Calculated mean nearest-neighbour distance and minimum direct gap of films that contain magnesium

For 9 films that contain magnesium, the table gives mean nearest-neighbour distance and minimum direct gap as calculated with r2SCAN in VASP.

| crystal | crystal structure | film | mean nearest-neighbour distance (Å) | minimum direct gap (eV) |
|---|---|---|---|---|
| MgSiO3(001) | C2/c | 4.9 Å | 1.690 | 4.1 |
| MgSiN2(010) | Pna2_1 | 6.5 Å | 1.767 | 3.5 |
| MgCdS2(11-20) | P3m1 | 4.1 Å | 2.393 | 3.4 |
| MgCd2S3(100) | Pmn2_1 | 6.1 Å | 2.440 | 2.6 |
| MgPbS2(010) | Pmmn | 14.2 Å | 2.655 | 1.9 |
| MgPbSeS(11-20) | P-6m2 | 9.9 Å | 2.661 | 1.4 |
| Mg2Ge(111) | antifluorite | 7.4 Å | 2.714 | 1.2 |
| MgPbTeSe(11-20) | R3m | 6.4 Å | 2.733 | 1.0 |
| SrMgSe2(110) | P4/mmm | 14.8 Å | 2.831 | 1.6 |

Of all entries, MgSiO3(001) has the largest minimum direct gap (4.1 eV) and MgPbTeSe(11-20) the smallest (1.0 eV). As a rule, where the mean nearest-neighbour distance is larger, the minimum direct gap is smaller. SrMgSe2(110) and Mg2Ge(111) run against this: SrMgSe2(110) has the larger mean nearest-neighbour distance (2.831 Å against 2.714 Å), yet its minimum direct gap is larger (1.6 eV against 1.2 eV). For the 3 crystals that contain selenium, the mean minimum direct gap is 1.3 eV. For the rest it is 2.8 eV.